Density of states near the Fermi level and work function of films that contain hafnium

For 12 films that contain hafnium, the density of states near the Fermi level and work function were calculated with PBE using CP2K, and the results are collected in the table below. Each structure had already been relaxed with PBEsol, and these calculations were performed on the resulting geometries.

```
crystal          crystal structure                     film  DOS within 0.2 eV of the Fermi level (states/eV per atom)  work function (eV)
HfTa2C3(110)                I4/mmm                    6.7 Å                                                        0.2               3.311
ZrHfCN(010)                 P2_1/m                    8.1 Å                                                        0.3               3.198
Hf5C2N3(110)                I4/mmm                    4.5 Å                                                        0.4               2.575
Hf2CN(10-10)                 P-3m1                   11.0 Å                                                        0.5               3.315
HfTiSi4(001)                     –   8 Å, Hf at the surface                                                        0.5               3.628
Hf2Fe3Co5(110)                   –  10 Å, Hf at the surface                                                        0.6               3.774
HfMoN2(11-20)                P-6m2                   10.8 Å                                                        0.6               3.042
HfWN2(11-20)                 P-6m2                    5.8 Å                                                        0.6               4.098
HfTi3N2(010)                  Amm2                    3.5 Å                                                        0.8               3.542
ScHfCu2(110)                P4/mmm                   11.3 Å                                                        1.1               3.772
Zr2Hf2CuAu(100)               C2/m                   11.2 Å                                                        1.4               3.976
ZrHfZn(110)                   I4mm                    4.5 Å                                                        1.5               4.209
```

Taken as a whole, the table suggests that a higher density of states near the Fermi level usually accompanies a larger work function. One departure from the trend involves HfWN2(11-20) and ScHfCu2(110). The work function is 4.098 eV for HfWN2(11-20) and 3.772 eV for ScHfCu2(110), whereas the density of states near the Fermi level is 0.6 states/eV per atom and 1.1 states/eV per atom respectively, so the density of states near the Fermi level of HfWN2(11-20) is lower despite its larger work function. The comparison of Hf2CN(10-10) with HfMoN2(11-20) gives a further counter-example. The work function of Hf2CN(10-10) is larger (3.315 eV versus 3.042 eV), yet its density of states near the Fermi level is lower, at 0.5 states/eV per atom as opposed to 0.6 states/eV per atom. In terms of density of states near the Fermi level, ZrHfZn(110) (1.5 states/eV per atom) and HfTa2C3(110) (0.2 states/eV per atom) mark the two ends of the range. The 4 crystals that contain carbon have a mean density of states near the Fermi level of 0.3 states/eV per atom, against 0.9 states/eV per atom for the rest.